This entry lists 14 crystals that contain sulfur together with their densities, which I obtained from PBE calculations in VASP. Unlike the other columns, the mean atomic mass needs no calculation, since the formula fixes it.

| crystal | structure | mean atomic mass (u) | density (g/cm³) |
|---|---|---|---|
| Au4S | P-43m | 164 | 13.2 |
| Bi2S | Cmmm | 150 | 8.4 |
| Ho4S | I4_1/amd | 138 | 8.2 |
| CdHgS2 | P-4m2 | 94 | 5.9 |
| YPtS2 | P-6m2 | 87 | 7.4 |
| Si2Te4S | P6/mmm | 86 | 5.2 |
| ZnCd3Se3S | Pmm2 | 84 | 5.1 |
| PdSnS4 | Cmmm | 59 | 4.5 |
| CdS3 | Cu3Au type | 52 | 4.7 |
| ZrS2 | P4_2/mnm | 52 | 3.7 |
| ZnS | Cm | 49 | 4.0 |
| Mg3SeS2 | Fmmm | 36 | 2.1 |
| Be3CdS2 | R-3m | 34 | 3.7 |
| MgBeS3 | Cmcm | 26 | 2.5 |

The highest density here belongs to Au4S, at 13.2 g/cm³. At the other end is Mg3SeS2, with 2.1 g/cm³. On the whole, the mean atomic mass is higher where the density is higher. Compare ZnS with ZrS2: the first has the higher density (4.0 g/cm³ against 3.7 g/cm³) and still the lower mean atomic mass (49 u against 52 u). ZrS2 is less dense than ZnS despite its heavier atoms, because each atom occupies more volume (23.45 Å³ against 20.18 Å³).